### Calculated minimum direct gap, volume per atom and density of crystals of space group Cm that contain arsenic

Listed are 15 crystals of space group Cm that contain arsenic together with their minimum direct gap, volume per atom and density. The values were calculated in VASP 6.6.1 with PBE.

```
crystal       minimum direct gap (eV)  volume per atom (Å³)  density (g/cm³)
Al5AsP3N                        0.320                18.802             2.80
Al3GaB2As6                      0.354                20.160             4.27
Al8AsP7                         1.569                21.173             2.49
Ga3As2P                         0.574                22.718             4.75
Al4As3P                         1.760                22.833             3.31
Al3GaAs3P                       1.393                22.877             3.69
Al5InAs3P3                      1.349                23.023             3.41
Ga6As5P                         0.369                23.213             4.91
Al2InAsP2                       1.632                23.444             3.61
Al2Ga3InAs6                     0.202                24.605             4.65
Ga2In3As2P3                     0.164                25.448             4.74
Al2GaSbAs2                      0.659                25.684             4.26
Ca2Mg4Bi3As                     0.453                28.874             5.06
Tl3AsSe2S                       0.939                31.102             6.70
Ba4Zn2Bi2AsP                    0.401                34.283             5.83
```

Taken as a whole, the data suggest that a larger volume per atom is usually accompanied by a higher density. An exception is Al2InAsP2 compared with Ga3As2P: its volume per atom is larger, 23.444 Å³ against 22.718 Å³, yet its density, 3.61 g/cm³, is lower than the 4.75 g/cm³ of Ga3As2P. Al5InAs3P3 and Al3GaB2As6 likewise depart from the tendency: Al5InAs3P3 has the larger volume per atom (23.023 Å³ against 20.160 Å³), but its density of 3.41 g/cm³ is lower than that of Al3GaB2As6, which is 4.27 g/cm³. The density equals the mean atomic mass divided by the volume per atom. With the mass in u and the volume in Å³, multiplying by 1.6605 gives the density in g/cm³. Among the crystals listed, Ba4Zn2Bi2AsP has the largest volume per atom, at 34.283 Å³, and Al5AsP3N the smallest, at 18.802 Å³.